## The band gap, electron affinity and ionisation energy of single layers from calculation

The 9 single layers in the table were treated with HSEsol in the unnamed plane-wave code, and their band gap, electron affinity and ionisation energy are given as calculated. Before these calculations, the geometries were relaxed with PBEsol.

| crystal | band gap (eV) | electron affinity (eV) | ionisation energy (eV) |
|---|---|---|---|
| AlBr3 | 5.3 | 2.595 | 7.845 |
| Cr2BrClO2 | 3.1 | 4.096 | 7.197 |
| PbSeO3 | 4.9 | 1.853 | 6.735 |
| IrBr3 | 3.2 | 3.492 | 6.678 |
| PbSO3 | 4.9 | 1.641 | 6.578 |
| RuBr3 | 1.1 | 5.332 | 6.468 |
| Y2Sb4Te9 | 1.4 | 4.070 | 5.510 |
| Sc2Sb4Te9 | 1.2 | 4.083 | 5.250 |
| In2Sb4Te9 | 0.4 | 4.771 | 5.152 |

No crystal in the table exceeds AlBr3 in band gap, at 5.3 eV, and none falls below In2Sb4Te9, at 0.4 eV. The band gap broadly decreases as the electron affinity increases across the table. One departure from this trend concerns AlBr3 and PbSO3. Although the electron affinity of AlBr3 is larger (2.595 eV versus 1.641 eV), its band gap is larger (5.3 eV versus 4.9 eV). Splitting the table into the 3 crystals that contain tellurium and the rest gives a mean band gap of 1.0 eV for the first group and 3.8 eV for the second.